For 12 crystals that contain tin, the maximum zone-centre phonon frequency without LO shift and volume per atom are given in the following table. The values were obtained from calculations with LDA in CP2K 2026.2. It should be kept in mind that the mean atomic mass follows from the formula and is not a result of the calculations. LDA usually gives volumes slightly smaller than measured, and therefore densities that are slightly too high.

| crystal | mean atomic mass (u) | max. phonon at Γ, no LO shift (cm⁻¹) | volume per atom (Å³) |
|---|---|---|---|
| Si6SnC (R3m) | 37.4 | 579.39 | 18.10 |
| Ca6GeSnO2 (P4/mmm) | 46.4 | 384.59 | 20.59 |
| SnC (P-6m2) | 65.4 | 752.29 | 18.39 |
| SnO (P4/nmm) | 67.4 | 473.21 | 16.66 |
| SiSn (P6_3mc) | 73.4 | 360.06 | 25.85 |
| SiSn (wurtzite) | 73.4 | 356.24 | 25.86 |
| SnSeS (P3m1) | 76.6 | 309.91 | 23.02 |
| CaSn (Cmcm) | 79.4 | 189.61 | 28.43 |
| AlCu2Sn3 (Fmm2) | 85.0 | 178.77 | 18.36 |
| Ge3SnTe4 (C2/m) | 105.9 | 156.91 | 26.74 |
| GeSnTe2 (Pm) | 111.6 | 134.31 | 28.70 |
| SnBiSbTe4 (I-4m2) | 137.1 | 110.18 | 33.20 |

- It can be seen that mean atomic mass and maximum zone-centre phonon frequency without LO shift mostly run in opposite directions: the crystals with a higher mean atomic mass usually have a lower maximum zone-centre phonon frequency without LO shift.
- An exception to this tendency is formed by SnC and Si6SnC. The mean atomic mass of SnC is higher (65.4 u against 37.4 u), yet its maximum zone-centre phonon frequency without LO shift (752.29 cm⁻¹) is higher than that of Si6SnC (579.39 cm⁻¹).
- The lowest maximum zone-centre phonon frequency without LO shift in this set, 110.18 cm⁻¹, belongs to SnBiSbTe4, and the highest maximum zone-centre phonon frequency without LO shift, 752.29 cm⁻¹, belongs to SnC.
- If only the 3 crystals that contain tellurium are considered, a mean maximum zone-centre phonon frequency without LO shift of 133.80 cm⁻¹ is obtained, compared with 398.23 cm⁻¹ for the remaining crystals.